**Crystals of space group P4/nmm and their calculated elastic constant C44, Debye temperature, longitudinal speed of sound and minimum optical phonon frequency**

All elastic constant C44, Debye temperature, longitudinal speed of sound and minimum optical phonon frequency values for the 6 crystals of space group P4/nmm below were calculated in the unnamed plane-wave code at the PBE level.

| crystal | C44 (GPa) | elastic Debye temperature (K) | longitudinal speed of sound (km/s) | min. optical phonon at Γ (cm⁻¹) |
|---|---|---|---|---|
| ZrCoP2 | 76.1 | 509 | 6.693 | 96.4 |
| CaClF | 27.7 | 351 | 5.080 | 122.9 |
| NaLaSO | 14.4 | 297 | 4.600 | 44.2 |
| SrClF | 23.8 | 295 | 4.476 | 98.4 |
| ZrSiTe | 22.1 | 273 | 3.706 | 68.5 |
| BaClF | 18.1 | 233 | 3.829 | 75.8 |

- Among the entries, ZrCoP2 has the highest elastic constant C44 at 76.1 GPa, while NaLaSO has the lowest, at 14.4 GPa.
- The minimum optical phonon frequency and the elastic constant C44 tend to rise together: where the minimum optical phonon frequency is higher, the elastic constant C44 is mostly higher too.
- CaClF and ZrCoP2 go against this: CaClF has the higher minimum optical phonon frequency of the two (122.9 cm⁻¹ against 96.4 cm⁻¹), yet its elastic constant C44 is lower (27.7 GPa against 76.1 GPa).
- In the series CaClF 27.7 GPa, SrClF 23.8 GPa, BaClF 18.1 GPa, each step down the group brings a decrease in the elastic constant C44.